**Crystals that contain barium: band gaps**

The following values are calculated, not measured: band gaps for 19 crystals that contain barium, obtained with HSE06@PBE in GPAW. The crystal structures had been relaxed with LDA before these calculations. For clarity, the mean atomic mass is derived from the formula and is not a calculated result.

\begin{tabular}{lrr}
\hline
crystal & mean atomic mass (u) & band gap (eV) \\
\hline
BaCO3 (Pnma) & 39.47 & 6.38 \\
BaCaZr2O6 (Amm2) & 45.59 & 5.31 \\
BaCaZr2O6 (Pm) & 45.59 & 5.03 \\
BaCaCl2F2 (P4mm) & 47.72 & 6.51 \\
Ba3CaO8 (R-3) & 48.34 & 4.60 \\
BaSrZr2O6 (Amm2) & 50.34 & 5.22 \\
BaZrO3 (cubic perovskite) & 55.31 & 5.11 \\
Ba4Zr3SnO12 (Im-3m) & 56.68 & 5.69 \\
BaZr2PbO6 (Cmmm) & 62.30 & 4.45 \\
BaZr2PbO6 (Pmm2) & 62.30 & 4.95 \\
Ba4ZrSnO8 (C2/m) & 63.37 & 5.08 \\
Ba3ZrHf2O9 (P4/mmm) & 66.95 & 5.26 \\
BaCa2As2 (P-3m1) & 73.47 & 2.08 \\
Ba2TaBiO6 (I4/m) & 76.06 & 3.81 \\
BaCdAsF (P4/nmm) & 85.92 & 1.65 \\
BaCa2Sb2 (P-3m1) & 92.20 & 1.72 \\
BaCdSbF (P4/nmm) & 97.62 & 0.84 \\
Ba4I5Cl3 (Pm) & 107.51 & 4.42 \\
BaCa2Bi2 (P-3m1) & 127.09 & 1.60 \\
\hline
\end{tabular}

On the whole, the band gap runs against the mean atomic mass: where the mean atomic mass is higher, the band gap is usually smaller. This does not hold for Ba3ZrHf2O9 and Ba3CaO8. Although the mean atomic mass of Ba3ZrHf2O9 is higher (66.95 u compared with 48.34 u), its band gap is larger (5.26 eV compared with 4.60 eV).